## Crystals that contain antimony: longitudinal speed of sound, Poisson's ratio, volume per atom and Grüneisen parameter

For 9 crystals that contain antimony, the longitudinal speed of sound, Poisson's ratio, volume per atom and Grüneisen parameter were calculated with PET-OMAD-S using UPET 0.3.1, and the results are given below.

| crystal | structure | longitudinal speed of sound (km/s) | Poisson's ratio | volume per atom (Å³) | Grüneisen parameter at 300 K |
|---|---|---|---|---|---|
| SrCa2SbN | P4/mmm | 5.31 | 0.17 | 23.8 | 1.52 |
| LiMgSb | half-Heusler | 4.44 | 0.23 | 23.9 | 1.13 |
| ScNiSb | half-Heusler | 5.31 | 0.26 | 18.3 | 1.64 |
| AlGa2Sb3 | P3m1 | 4.07 | 0.26 | 28.7 | 0.64 |
| Lu3YNi4Sb4 | P-43m | 4.40 | 0.28 | 20.1 | 1.86 |
| YSc3Sb4 | Pm-3m | 4.48 | 0.28 | 25.6 | 1.28 |
| Mg4Ni3AgSb4 | P-43m | 4.61 | 0.28 | 19.1 | 1.62 |
| GaIn2Sb3 | I-4m2 | 3.61 | 0.29 | 32.5 | 0.66 |
| ZnSnSb2 | I-42d | 3.52 | 0.30 | 30.9 | 0.37 |

Volume per atom and Grüneisen parameter tended to move in opposite directions: where the volume per atom was larger, the Grüneisen parameter was mostly smaller. One exception was Lu3YNi4Sb4: its volume per atom was larger than that of ScNiSb (20.1 Å³ against 18.3 Å³), yet its Grüneisen parameter was larger (1.86 against 1.64). The mean Grüneisen parameter was 1.71 for the 3 crystals that contain nickel, and 0.93 for the rest. The largest Grüneisen parameter was found for Lu3YNi4Sb4, at 1.86. The smallest Grüneisen parameter belonged to ZnSnSb2, at 0.37.